Computed maximum shift of a host atom and maximum gap near the Fermi level of point defects in crystals that contain magnesium

This table holds the maximum shift of a host atom and maximum gap near the Fermi level that I calculated for 11 point defects in crystals that contain magnesium. The calculations were done with PBEsol in VASP.

| crystal | crystal structure | defect | max. shift of a host atom (Å) | max. gap near the Fermi level (eV) |
|---|---|---|---|---|
| MgBe2As2 | P-3m1 | Be vacancy, cell of 44 atoms | 0.125 | 0.3 |
| MgCd3Te2Se2 | Pm | Mg vacancy, cell of 31 atoms | 0.489 | 0.5 |
| MgSc2S4 | spinel | Mg-on-S antisite, cell of 28 atoms | 1.938 | 0.7 |
| Mg2HgSeS2 | P3m1 | Mg vacancy (next to 3 S and 1 Se), cell of 23 atoms | 0.375 | 1.1 |
| MgZnTe2 | P3m1 | Mg vacancy, cell of 35 atoms | 0.344 | 1.2 |
| Mg4TeSe3 | P-43m | Mg interstitial, cell of 33 atoms | 0.751 | 1.4 |
| Mg4TeSe2S | Cm | Li interstitial, cell of 33 atoms | 0.192 | 1.8 |
| MgZnO2 | Cm | Mg vacancy (site 1 of 3), cell of 23 atoms | 0.356 | 1.9 |
| Mg3SeS2 | I-4m2 | Se vacancy, cell of 29 atoms | 0.303 | 1.9 |
| CaMg3H8 | Immm | H vacancy (next to 1 Ca, 1 H and 2 Mg), cell of 23 atoms | 0.258 | 2.0 |
| MgS | rock salt | S interstitial, cell of 33 atoms | 0.965 | 2.4 |

In this table, knowing the maximum shift of a host atom of a crystal tells me little about its maximum gap near the Fermi level.